The formation energy and mean nearest-neighbour distance given here for 16 crystals that contain molybdenum are results of PBEsol calculations run in VASP 6.6.1.

| crystal | structure | formation energy (eV/atom) | mean nearest-neighbour distance (Å) |
|---|---|---|---|
| Ag3Ru3Mo2 | Amm2 | 0.3769 | 2.620 |
| FeMo | Cmmm | 0.0995 | 2.575 |
| PtMo | P-3m1 | 0.0713 | 2.719 |
| VZn6Mo | P4/mmm | -0.0630 | 2.659 |
| CoNi2PtMo4 | P4/mmm | -0.0910 | 2.608 |
| Al5CuWMo | P4/mmm | -0.1989 | 2.655 |
| Ti3Al4Mo3 | Amm2 | -0.2328 | 2.536 |
| ReMoS6 | P4/m | -0.2487 | 2.198 |
| Co2NiMo2Si4 | P3m1 | -0.2540 | 2.313 |
| WMoSi2Ge2 | Aem2 | -0.3040 | 2.620 |
| TaNbMo2As8 | Cm | -0.4278 | 2.567 |
| WMoB2 | I-4m2 | -0.5000 | 2.091 |
| Ta3W2MoN6 | P3 | -0.8643 | 2.055 |
| NdMo6S8 | R-3 | -1.0288 | 2.423 |
| MoTeO4 | Cmmm | -1.3412 | 2.041 |
| W2MoO9 | P4/mmm | -2.1086 | 1.900 |

- The values of formation energy span from 0.3769 eV/atom for Ag3Ru3Mo2 down to -2.1086 eV/atom for W2MoO9.
- The formation energy and the mean nearest-neighbour distance tend to rise together across the table.
- The tendency does not hold for FeMo and Al5CuWMo. Although FeMo has a higher formation energy, 0.0995 eV/atom against -0.1989 eV/atom, its mean nearest-neighbour distance of 2.575 Å is smaller than the 2.655 Å of Al5CuWMo.
- Another exception concerns Ti3Al4Mo3 and WMoSi2Ge2. The formation energy of Ti3Al4Mo3 is higher (-0.2328 eV/atom against -0.3040 eV/atom), but its mean nearest-neighbour distance is smaller (2.536 Å against 2.620 Å for WMoSi2Ge2).

The calculations say nothing about whether each crystal can actually be made. Several of them are hypothetical.